For 12 crystals of space group Pmm2, the bulk modulus, Young's modulus and density given in the table were obtained from PET-OMat-S calculations performed with UPET.

```
crystal,bulk modulus (GPa),Young's modulus (GPa),density (g/cm³)
Al6AsP5,79.9,115,2.5
Na4Fe4As3P,41.7,69,4.5
Ga3SbAsP,56.8,89,4.9
TaWSiC,224.1,250,12.2
TaNbC2,269.8,275,10.6
Fe2CoPt2Ru3,148.8,297,13.6
Mg2Cd2Te3S,37.3,37,4.4
Cu4Ag3Rh,125.4,95,9.8
ZnFeNiAg,124.2,115,8.8
Cu3Ag3Sn2,85.3,47,9.1
Cu3SbTe4,47.7,26,6.0
Ga4In4Sb5As3,43.9,61,5.3
```

The highest density in the table is found for Fe2CoPt2Ru3, at 13.6 g/cm³, and the lowest for Al6AsP5, at 2.5 g/cm³. A higher bulk modulus is mostly found in crystals whose density is also higher.

For Ga4In4Sb5As3 and Al6AsP5 the tendency does not hold. With 5.3 g/cm³, the density of Ga4In4Sb5As3 is higher than the 2.5 g/cm³ of Al6AsP5, yet its bulk modulus, 43.9 GPa, is lower than 79.9 GPa. The 4 crystals that contain arsenic have a mean density of 4.3 g/cm³, while the remaining ones average 9.3 g/cm³.